# Young's modulus, formation energy and mean nearest-neighbour distance in a set of crystals that contain indium

We calculated the Young's modulus, formation energy and mean nearest-neighbour distance of 18 crystals that contain indium with PBEsol, using VASP. The results are summarized in the table.

| crystal | structure | Young's modulus (GPa) | formation energy (eV/atom) | mean nearest-neighbour distance (Å) |
|---|---|---|---|---|
| NaIn3 | Cu3Au type | 36.95 | −0.099 | 3.2702 |
| InAuS2 | R-3m | 41.67 | −0.380 | 2.3525 |
| InAgS2 | I-42d | 44.93 | −0.431 | 2.4857 |
| In2AgAsSe2 | I-4m2 | 47.03 | −0.302 | 2.6126 |
| In2BAsP2 | P3m1 | 65.71 | 0.156 | 2.2864 |
| AlInSe3 | R-3 | 67.60 | −0.640 | 2.5656 |
| GaInSbAs | Pmm2 | 70.60 | −0.135 | 2.5820 |
| In4As3P | R3m | 71.66 | −0.189 | 2.6017 |
| AlIn3As4 | Pmm2 | 75.59 | −0.250 | 2.5473 |
| Ga2InSbAs2 | Imm2 | 80.03 | −0.183 | 2.5171 |
| Al3InAs2N2 | P-4m2 | 129.19 | −0.544 | 2.1627 |
| GaInO2 | R-3m | 191.01 | −1.535 | 2.0662 |
| Sc2AlInO6 | R3 | 214.08 | −2.977 | 1.9766 |
| Lu2InN3 | P-3m1 | 275.82 | −1.250 | 2.3379 |
| Y2Sc2AlInN6 | P2/m | 279.87 | −1.373 | 2.2584 |
| Y3Sc2InN6 | P-3m1 | 291.52 | −1.580 | 2.3306 |
| Sc2AlInN4 | I4/mmm | 350.32 | −1.231 | 2.1439 |
| ScAl2InN4 | P4/mmm | 371.08 | −0.958 | 2.1438 |

As a rule, the formation energy is lower where the Young's modulus is higher, though the trend is not strict. One exception is GaInSbAs. Its Young's modulus of 70.60 GPa is higher than the 41.67 GPa of InAuS2, but its formation energy, −0.135 eV/atom, is higher than that of InAuS2, −0.380 eV/atom.

At 371.08 GPa, the Young's modulus of ScAl2InN4 is the highest in the set. At the other end is NaIn3, with 36.95 GPa. Of the crystals listed, 5 contain scandium. Their mean Young's modulus is 301.37 GPa, compared with 92.14 GPa for the others. Whether every crystal here can be made is beyond what these calculations show. Some of them exist only on paper.